Results for films that contain strontium: band gap and surface energy

The table below lists the band gap and surface energy of 10 films that contain strontium, all calculated with PBE in Quantum ESPRESSO.

| crystal | crystal structure | film | band gap (eV) | surface energy (J/m²) |
|---|---|---|---|---|
| Sr2InSbN4(100) | C2/m | 17.4 Å | 0.0 | 1.569 |
| Sr2AgAuBi2(11-20) | P-6m2 | 7.4 Å | 0.0 | 0.579 |
| K2Ba3Sr3(11-20) | R3m | 3.5 Å | 0.0 | 0.278 |
| SrPd2As2(100) | I4/mmm | 4.4 Å | 0.0 | 0.648 |
| SrO(001) | rock salt | 10.4 Å | 2.4 | 0.511 |
| SrCa2MgPb2(100) | Pmn2_1 | 10.2 Å | 0.0 | 0.550 |
| SrGe2(11-20) | CdI2 type | 6.3 Å | 0.0 | 0.606 |
| Sr2HfO4(010) | Pbam | 5.2 Å | 2.4 | 1.122 |
| Sr2ZnPdSi6(010) | Cm | 6.6 Å | 0.0 | 0.701 |
| SrH2(111) | fluorite | 13.5 Å | 1.4 | 0.300 |

The surface energy and the band gap seem to vary independently in this set of crystals, with no clear pattern linking them. Of all the crystals in the table, Sr2InSbN4(100) has the highest surface energy, at 1.569 J/m², and K2Ba3Sr3(11-20) the lowest surface energy, at 0.278 J/m².